### Calculated effective electron mass and minimum direct gap of crystals that contain silicon

Calculated values of the effective electron mass and minimum direct gap follow for 6 crystals that contain silicon. The method is RPBE+D3, and the program is GPAW. Before these calculations, the structures were relaxed with PBEsol. Mean atomic masses are obtained from the formulas, independently of any calculation.

```
crystal             electron mass (mₑ)  minimum direct gap (eV)  mean atomic mass (u)
CaCu2SiTe4 (I-42m)               0.584                     1.29                  88.2
SiGeO4 (P2_1)                    0.635                     4.31                  27.5
Si2GeSnO8 (Cmm2)                 0.314                     2.55                  31.3
SiO2 (P3_221)                    0.508                     6.35                  20.0
Mg2SiGeO6 (Cc)                   0.440                     3.69                  24.5
Si3GeO8 (C2/m)                   0.441                     3.97                  23.7
```

The mean atomic mass tends to fall as the minimum direct gap rises. An exception: SiGeO4, with a larger minimum direct gap than Mg2SiGeO6 (4.31 eV against 3.69 eV), has a mean atomic mass of 27.5 u, which is higher than the 24.5 u of Mg2SiGeO6. The largest minimum direct gap belongs to SiO2 (6.35 eV), the smallest minimum direct gap to CaCu2SiTe4 (1.29 eV).